# Crystals of three elements: band gap and volume per atom

In this exercise we look at 8 crystals of three elements. Their band gap and volume per atom were calculated with PBEsol+D3(BJ)-ATM, using the unnamed plane-wave code, and are listed in the table.

```
crystal          structure  band gap (eV)  volume per atom (Å³)
LiAlO2                R-3m           6.59                  7.86
YAlO3     cubic perovskite           2.83                  9.78
YAlO3               I4/mcm           3.63                  9.83
LiAlO2            P4_12_12           4.75                 10.23
NbMo3S8              P-6m2           0.00                 16.78
TaMo3S8              P-6m2           0.00                 16.84
GaInS2               P-6m2           1.06                 22.62
Zn3HgTe4             P-43m           0.78                 28.48
```

- A larger band gap mostly goes with a smaller volume per atom in this table.
- Compare LiAlO2 (P4_12_12) with YAlO3 (cubic perovskite). The band gap of LiAlO2 (P4_12_12) is larger (4.75 eV against 2.83 eV), while its volume per atom is larger (10.23 Å³ against 9.78 Å³).
- Grouping the crystals helps here: the 4 that contain oxygen have a mean volume per atom of 9.43 Å³, the rest a mean of 21.18 Å³.